For 12 crystals that contain aluminium, the table gives the volume per atom and density of states near the Fermi level. These values come from calculations with r2SCAN, carried out in VASP 6.6.1.

| crystal | volume per atom (Å³) | DOS within 0.2 eV of the Fermi level (states/eV per atom) |
|---|---|---|
| Al3Mo2 (I4/mmm) | 15.3 | 0.5 |
| AlInAu2Sb4 (P222) | 24.1 | 0.5 |
| AlCu4 (I4/m) | 12.0 | 0.3 |
| AlBAs2 (P-3m1) | 15.3 | 0.3 |
| AlInCo4B4 (Cmmm) | 9.6 | 0.5 |
| Al4CoNiPt2 (Cmmm) | 12.9 | 0.4 |
| YAl2Si2 (P-3m1) | 20.0 | 0.3 |
| Al3NiCuRu (Amm2) | 12.6 | 0.4 |
| Al2CuIr (Cmme) | 13.3 | 0.1 |
| TiAlIr4 (F-43m) | 15.8 | 0.8 |
| YScAl2As4 (I4/mmm) | 21.0 | 0.2 |
| Al3Cu (Cmmm) | 14.6 | 0.3 |

Of all the crystals listed, AlInAu2Sb4 has the largest volume per atom (24.1 Å³) and AlInCo4B4 the smallest (9.6 Å³). In this set, the volume per atom does not follow the density of states near the Fermi level in any recognisable way. Among the crystals, 4 contain copper. Their mean volume per atom is 13.1 Å³, whereas that of the others is 16.8 Å³.